### Volume per atom and density in a set of crystals that contain zirconium

This entry holds the volume per atom and density of 6 crystals that contain zirconium, as calculated with HSE06 in VASP 6.6.1.

```
crystal   structure  volume per atom (Å³)  density (g/cm³)
ZrN       rock salt                 11.87             7.36
Mg2ZrSi2     P4/mmm                 18.43             3.53
ZrB       rock salt                 14.64             5.79
ZrSe2     CdI2 type                 28.04             4.92
ZrB2         P6/mmm                 10.16             6.15
ZrS2      CdI2 type                 22.83             3.77
```

- There is a tendency for the volume per atom to go down as the density goes up, with some exceptions.
- The tendency does not hold for ZrSe2 and Mg2ZrSi2. Although ZrSe2 has the higher density, 4.92 g/cm³ compared with 3.53 g/cm³, its volume per atom of 28.04 Å³ is larger than the 18.43 Å³ of Mg2ZrSi2.
- One might expect ZrSe2 to be less dense than Mg2ZrSi2, given its larger volume per atom. It is denser because its atoms are heavier on average: 83 u versus 39 u. With density being mean atomic mass over volume per atom, that is the full explanation.
- ZrSe2 has the largest volume per atom here, at 28.04 Å³, and ZrB2 the smallest, at 10.16 Å³.